We start from 8 films with (11-20) faces that contain phosphorus. For each of them the table gives the electron affinity, surface energy, ionisation energy and band gap, calculated at the PBEsol level with Quantum ESPRESSO.

```
crystal             crystal structure   film  electron affinity (eV)  surface energy (J/m²)  ionisation energy (eV)  band gap (eV)
Al2AsP(11-20)                     R3m  9.9 Å                   4.731                    0.9                     5.5            0.8
Ga3AsP2(11-20)                   P3m1  7.8 Å                   4.174                    0.8                     5.2            1.0
Al3In2As3P2(11-20)                R3m  6.1 Å                   4.907                    0.8                     5.4            0.4
Al4GaSb4P(11-20)                  R3m  8.5 Å                   4.235                    0.6                     4.9            0.7
In5As4P(11-20)                    R3m  8.6 Å                   4.064                    0.5                     5.0            0.9
Ga2In3As3P2(11-20)                R3m  4.1 Å                   3.688                    0.5                     5.3            1.6
In5SbAs3P(11-20)                  R3m  4.3 Å                   3.647                    0.4                     5.1            1.4
InBP2(11-20)                      R3m  7.3 Å                   4.478                    0.2                     5.0            0.5
```

No crystal in the table exceeds Al3In2As3P2(11-20) in electron affinity (4.907 eV), and none falls below In5SbAs3P(11-20) (3.647 eV). Crystals with a larger electron affinity mostly have a smaller band gap, although this is a tendency rather than a strict rule. A counterexample is found in Al2AsP(11-20) and Al4GaSb4P(11-20): 4.731 eV against 4.235 eV in electron affinity, so Al2AsP(11-20) has the larger electron affinity, but 0.8 eV against 0.7 eV in band gap, so its band gap is larger. Split the table into the 3 crystals that contain aluminium and the rest. The mean electron affinity is 4.624 eV in the first group and 4.010 eV in the second.